What follows is a table of band gap, electron affinity and ionisation energy for 12 sheets that contain hafnium, all of it calculated with LDA in GPAW. The geometries were relaxed beforehand, using PBE+D3(BJ).

```
crystal                    form  band gap (eV)  electron affinity (eV)  ionisation energy (eV)
LiHf2CuSe5             2 layers            0.3                   4.557                     4.8
ZrHf2Se4S2             2 layers            0.3                   5.457                     5.8
ZrHf3Se4S4         single layer            0.5                   5.414                     5.9
HfSn2Se6           single layer            0.2                   5.849                     6.0
HfS3               single layer            0.9                   5.170                     6.1
Hf4Se3S5               2 layers            0.6                   5.508                     6.1
Hf2TiS6            single layer            0.4                   5.851                     6.3
ZrHf2S6                4 layers            0.9                   5.612                     6.5
HfS2        parallel, S over Hf            0.8                   5.656                     6.5
ZrHfS4                 3 layers            0.9                   5.633                     6.5
HfSnS4             single layer            0.2                   6.583                     6.7
HfSn2S6                2 layers            0.7                   5.957                     6.7
```

Crystals with a higher ionisation energy mostly turn out to have a larger electron affinity as well. The rule does not hold for ZrHf2S6 compared with HfSn2Se6. Its ionisation energy is higher (6.5 eV versus 6.0 eV), but its electron affinity is smaller (5.612 eV versus 5.849 eV). Likewise, HfS3 has a higher ionisation energy than ZrHf2Se4S2 (6.1 eV and 5.8 eV), while the electron affinity of HfS3, 5.170 eV, is smaller than the 5.457 eV of ZrHf2Se4S2. The 5 crystals that contain selenium average 5.7 eV in ionisation energy. The remaining ones average 6.5 eV.